**Computed mean nearest-neighbour distance and refractive index for crystals of four elements**

This table collects PBEsol results for the mean nearest-neighbour distance and refractive index of 6 crystals of four elements. I performed the calculations with VASP. The mean atomic mass is taken from the formula of each crystal and does not come from the computations.

\begin{tabular}{lrrrr}
\hline
crystal & structure & mean nearest-neighbour distance (Å) & long-wavelength refractive index & mean atomic mass (u) \\
\hline
TiSi2GeO8 & C2 & 1.652 & 1.6 & 25.4 \\
Y2CN2O2 & P-3m1 & 1.793 & 2.0 & 35.7 \\
ScAlB2N4 & P3m1 & 1.668 & 2.5 & 18.7 \\
InGaZnO4 & Imma & 2.022 & 2.1 & 44.8 \\
Ca2AuBrO2 & R-3m & 2.264 & 2.1 & 64.8 \\
NbVBi2O8 & I-4m2 & 1.881 & 2.3 & 57.5 \\
\hline
\end{tabular}

As a rule, though not without exceptions, the crystals with a larger mean nearest-neighbour distance are also those whose mean atomic mass is higher. An exception: ScAlB2N4 has a larger mean nearest-neighbour distance than TiSi2GeO8 (1.668 Å against 1.652 Å), yet its mean atomic mass of 18.7 u is lower than the 25.4 u of TiSi2GeO8. Of all entries, Ca2AuBrO2 has the largest mean nearest-neighbour distance (2.264 Å) and TiSi2GeO8 the smallest (1.652 Å).